Distance to the site's neighbours and maximum gap near the Fermi level for a set of point defects in crystals that contain tellurium

The following values of the distance to the site's neighbours and maximum gap near the Fermi level refer to 16 point defects in crystals that contain tellurium and were obtained from PBEsol calculations performed with GPAW.

| crystal | crystal structure | defect | mean distance to neighbours (Å) | max. gap near the Fermi level (eV) |
|---|---|---|---|---|
| GeSb2Te4 | – | 25% Br, sheet | 2.98 | 0.48 |
| Ga2TeSe | – | 12.5% Cd, sheet | 2.72 | 0.89 |
| CrGeTe3 | – | 16.7% Al, sheet | 2.80 | 0.39 |
| Zn4Te3Se | Amm2 | 6.25% Ga | 2.69 | 0.53 |
| Bi2Te3 | – | 7.14% Si, sheet | 2.84 | 0.42 |
| Ga4Te2SeS | – | 25% Ge, sheet | 2.60 | 0.36 |
| MgHgTeSe | R3m | 25% In | 2.79 | 0.27 |
| Bi2Sb2Te5Se | – | 20% As, sheet | 2.77 | 0.62 |
| GeBiSbTe4 | – | Au-doped, sheet, cell of 28 atoms | 2.67 | 0.40 |
| Bi2Sb2Te3S3 | – | Cl-doped, sheet, cell of 20 atoms | 2.89 | 0.61 |
| WTe2 | – | 12.5% I, sheet | 2.78 | 0.55 |
| ScSbTe2S | – | 25% Ge, sheet | 2.92 | 0.88 |
| GaTe | – | In-doped, sheet, cell of 36 atoms | 2.75 | 1.53 |
| BaTe2 | I4/mcm | 12.5% Cs | 3.70 | 0.26 |
| ZnCdTe2 | R3m | 25% Al | 2.70 | 0.72 |
| BiSb3Te4Se2 | – | Ge-doped, sheet, cell of 20 atoms | 2.86 | 0.63 |

The distance to the site's neighbours does not appear to follow the maximum gap near the Fermi level in any systematic way for the crystals listed here.